The table below gives the surface energy and work function of 8 films that contain indium, calculated with PBEsol in the unnamed code.

```
crystal           crystal structure    film  surface energy (J/m²)  work function (eV)
Ti3In3Ir2(10-10)              P-62m  19.0 Å                  2.003                4.22
ThInNi(10-10)                 P-62m   6.3 Å                  1.612                3.10
ScInPdPt(110)                 F-43m   9.2 Å                  1.293                4.13
InNiPdSb(100)                Pmn2_1   5.5 Å                  1.193                4.27
InAuSn(11-20)                  R-3m   4.7 Å                  0.641                4.23
GaInP2(11-20)                  R-3m   7.5 Å                  0.641                4.86
Al2InAsN2(11-20)               P3m1   8.7 Å                  0.601                4.40
GaIn2Sb2As(010)                Imm2  13.3 Å                  0.466                4.47
```

- There is a general tendency for a larger work function to be accompanied by a lower surface energy.
- The tendency does not hold for GaInP2(11-20) and Al2InAsN2(11-20). Here the crystal with the larger work function, GaInP2(11-20) (4.86 eV against 4.40 eV), has the higher surface energy (0.641 J/m² against 0.601 J/m²).
- Although their work functions are almost equal, at 4.22 eV and 4.23 eV, Ti3In3Ir2(10-10) and InAuSn(11-20) differ clearly in surface energy: 2.003 J/m² against 0.641 J/m².
- The largest work function in the table belongs to GaInP2(11-20), at 4.86 eV, and the smallest to ThInNi(10-10), at 3.10 eV.